**Calculated longitudinal speed of sound and elastic constant C12 of crystals that contain indium**

For 11 crystals that contain indium, the longitudinal speed of sound and elastic constant C12 were calculated with PBEsol in the unnamed plane-wave code. The values are given below.

```
crystal       structure  longitudinal speed of sound (km/s)  C12 (GPa)
GaInF6              R-3                                3.77      −14.0
InBi        zinc blende                                2.79       29.6
AlIn3Sb3As          R3m                                3.78       30.6
AlIn2Sb3          P-3m1                                3.38       47.1
InNiSn           I4/mmm                                4.10       59.3
ScInN2           P4/mmm                                7.37       82.8
Sc2InN3          P4/mmm                                8.02       86.2
In4PN3            P-43m                                5.15       92.5
Y2Sc5InN8        P4/mmm                                8.37       99.9
ScIn3C3           P-6m2                                4.64      111.6
Nb8In            I4/mmm                                5.05      164.5
```

Elastic constant C12: maximum for Nb8In (164.5 GPa), minimum for GaInF6 (−14.0 GPa). The elastic constant C12 and the longitudinal speed of sound tend to increase together. Against the tendency, the longitudinal speed of sound of ScIn3C3 is lower than that of ScInN2 (4.64 km/s against 7.37 km/s), although ScIn3C3 has the higher elastic constant C12 (111.6 GPa against 82.8 GPa).